Here are 20 chlorine-doped crystals with their maximum gap near the Fermi level, distance to the site's neighbours and change in volume per atom, calculated with r2SCAN using the unnamed code.

\begin{tabular}{lrrrrr}
\hline
crystal & crystal structure & defect & max. gap near the Fermi level (eV) & mean distance to neighbours (Å) & change in volume (\%) \\
\hline
ZrTiO4 & Pmc2\_1 & Cl-doped, cell of 24 atoms & 2.624 & 2.756 & -1.4 \\
MgSe & zinc blende & Cl-doped, cell of 54 atoms & 3.202 & 2.689 & -0.1 \\
Ga4SnSb2Te & I-42m & Cl-doped, cell of 32 atoms & 0.290 & 2.808 & 0.5 \\
ZnAlInSe4 & I-4 & Cl-doped, cell of 35 atoms & 1.225 & 2.629 & 1.0 \\
Ga2Se3 & Cc & Cl-doped, cell of 50 atoms & 1.497 & 2.550 & 1.0 \\
Cd3TeSe2 & Cmc2\_1 & Cl-doped, cell of 36 atoms & 1.095 & 2.834 & 1.2 \\
ZnHgSeS & Pmm2 & Cl-doped, cell of 32 atoms & 0.481 & 2.784 & 1.5 \\
Mg2Cd3Se4S & Imm2 & Cl-doped, cell of 30 atoms & 1.647 & 2.769 & 1.5 \\
Cu2SiS3 & Cmc2\_1 & Cl-doped, cell of 36 atoms & 0.575 & 2.625 & 1.8 \\
Zn2SeS & P-4m2 & Cl-doped, cell of 32 atoms & 2.051 & 2.594 & 2.5 \\
Ba2ZrTiO6 & Fm-3m & Cl-doped, cell of 40 atoms & 2.736 & 2.361 & 3.4 \\
In2O3 & Pbcn & Cl-doped, cell of 40 atoms & 1.399 & 2.523 & 3.7 \\
La2O3 & P-3m1 & Cl-doped, cell of 30 atoms & 3.953 & 2.751 & 3.7 \\
LiNbO3 & R3c & Cl-doped, cell of 40 atoms & 3.356 & 2.412 & 4.0 \\
Al4SnO8 & C2/m & Cl-doped, cell of 39 atoms & 3.768 & 2.431 & 4.1 \\
ZnAg2SiO4 & Pc & Cl-doped, cell of 32 atoms & 0.957 & 2.203 & 4.4 \\
LiF & rock salt & Cl-doped, cell of 54 atoms & 8.941 & 2.218 & 4.5 \\
ZnWO4 & P2/c & Cl-doped, cell of 24 atoms & 2.559 & 2.280 & 6.8 \\
CoSO4 & Cmcm & Cl-doped, cell of 36 atoms & 1.213 & 2.310 & 7.5 \\
Mg2ZnO3 & P-3m1 & Cl-doped, cell of 24 atoms & 3.013 & 2.388 & 8.3 \\
\hline
\end{tabular}

Looking at distance to the site's neighbours, Cl-doped Cd3TeSe2 comes out highest at 2.834 Å and Cl-doped ZnAg2SiO4 lowest at 2.203 Å. Crystals with a larger distance to the site's neighbours mostly have a smaller change in volume per atom, though not in every case. Cl-doped La2O3 and Cl-doped Ga2Se3 go the other way. The distance to the site's neighbours is 2.751 Å for Cl-doped La2O3 and 2.550 Å for Cl-doped Ga2Se3, so larger for Cl-doped La2O3, but the change in volume per atom of Cl-doped La2O3 is larger, 3.7 % against 1.0 %. Cl-doped Cd3TeSe2 and Cl-doped ZrTiO4 are another exception: Cl-doped Cd3TeSe2 has the larger distance to the site's neighbours (2.834 Å against 2.756 Å), yet its change in volume per atom is larger than that of Cl-doped ZrTiO4 (1.2 % against -1.4 %). Averaged over the 7 crystals that contain selenium, the distance to the site's neighbours comes to 2.693 Å. For the rest it is 2.467 Å.